# Volume per atom and density computed for crystals of space group P4/mmm

I calculated the volume per atom and density of 15 crystals of space group P4/mmm with r2SCAN, using the unnamed plane-wave code, and the values are collected in the table below. The column with the mean atomic mass is taken from the formula, not from the calculations.

```
crystal    mean atomic mass (u)  volume per atom (Å³)  density (g/cm³)
FeCoPt2                  126.23                13.650           15.357
Ti2TaBi                  121.42                18.803           10.723
In2CuIr                  121.35                16.790           12.002
TaAl2W                   104.69                15.879           10.948
TiAg3                     92.87                17.095            9.021
Nb5V4W                    85.21                15.976            8.857
Al3AuRu2                  80.01                14.036            9.466
HfRuPb2O6                 79.00                13.276            9.881
TaMoC2                    75.23                10.746           11.625
Al2CuRu3                  70.12                13.062            8.914
NaLaPb2O6                 67.23                14.924            7.480
Ti5Ni3                    51.93                14.240            6.055
SrHfAl2O6                 41.61                 9.958            6.938
NaLaTi2O6                 35.36                11.671            5.031
Mg6Zn2BN                  30.14                16.996            2.945
```

I get the highest density for FeCoPt2 (15.357 g/cm³) and the lowest density for Mg6Zn2BN (2.945 g/cm³). As far as I can see, mean atomic mass and density tend to rise together here. I'd point out TiAg3 and TaMoC2 as a counterexample. TiAg3 has a mean atomic mass of 92.87 u and TaMoC2 one of 75.23 u, while their densities are 9.021 g/cm³ and 11.625 g/cm³, so the density of TiAg3 is lower. TiAg3 has the heavier atoms, yet it is less dense than TaMoC2. This comes from the larger volume per atom, 17.095 Å³ compared with 10.746 Å³. Nb5V4W and HfRuPb2O6 likewise do not fit. Although the mean atomic mass of Nb5V4W is higher (85.21 u versus 79.00 u), Nb5V4W has a density of 8.857 g/cm³, which is lower than the 9.881 g/cm³ I got for HfRuPb2O6. Nb5V4W is less dense than HfRuPb2O6 even though its atoms are heavier, because they take up more room: 15.976 Å³ per atom against 13.276 Å³. These results don't show which of the crystals can be made. Some of them exist only on paper.